Point defects in crystals that contain tin and their distance to the site's neighbours and change in volume per atom

I ran SevenNet-l3i5+D3(BJ) calculations in SevenNet 0.13.0 for 17 point defects in crystals that contain tin. The table gives their distance to the site's neighbours and change in volume per atom.

| crystal | crystal structure | defect | mean distance to neighbours (Å) | change in volume (%) |
|---|---|---|---|---|
| SnPbI4 | R-3m | Sb-doped, cell of 24 atoms | 3.10 | -1.00 |
| Sn2Sb2Te5 | Cm | Cl-doped, cell of 36 atoms | 3.10 | 0.22 |
| PtSn3Se2S6 | Cm | I-doped, cell of 24 atoms | 2.94 | 3.45 |
| CsRbSnI6 | F-43m | 16.7% Te | 2.93 | -5.31 |
| ZrHfSnSe6 | P3m1 | Sb-doped, cell of 36 atoms | 2.90 | -0.29 |
| ZrSn3S8 | C2/m | 12.5% Sb | 2.86 | 7.79 |
| GaCo3SnS2 | R-3m | Pb-doped, cell of 28 atoms | 2.82 | 2.92 |
| Sn3SeS5 | P3m1 | 20% Cl | 2.81 | 3.01 |
| Sn4Se5S3 | Pm | As-doped, cell of 24 atoms | 2.72 | -2.11 |
| SnSeS | P3m1 | 16.7% As | 2.72 | -2.12 |
| HfSnSeS3 | P3m1 | Nb-doped, cell of 24 atoms | 2.57 | -1.77 |
| Zr2Sn2SeS7 | P3m1 | Al-doped, cell of 36 atoms | 2.45 | -1.93 |
| Si7SnC8 | Cm | 14.3% Bi | 2.23 | 8.71 |
| GeSn3O8 | Immm | Ga-doped, cell of 24 atoms | 2.02 | -1.73 |
| Ge5SnN8 | R-3m | C-doped, cell of 28 atoms | 2.00 | 0.39 |
| TiSnO4 | Cmmm | V-doped, cell of 24 atoms | 1.98 | -0.44 |
| Si5SnC6 | P3m1 | 16.7% N | 1.93 | -1.11 |

For change in volume per atom, Si7SnC8 with 14.3% Bi is at the top with 8.71 %. CsRbSnI6 with 16.7% Te is at the bottom with -5.31 %. Change in volume per atom and distance to the site's neighbours don't seem to be related here in any clear way.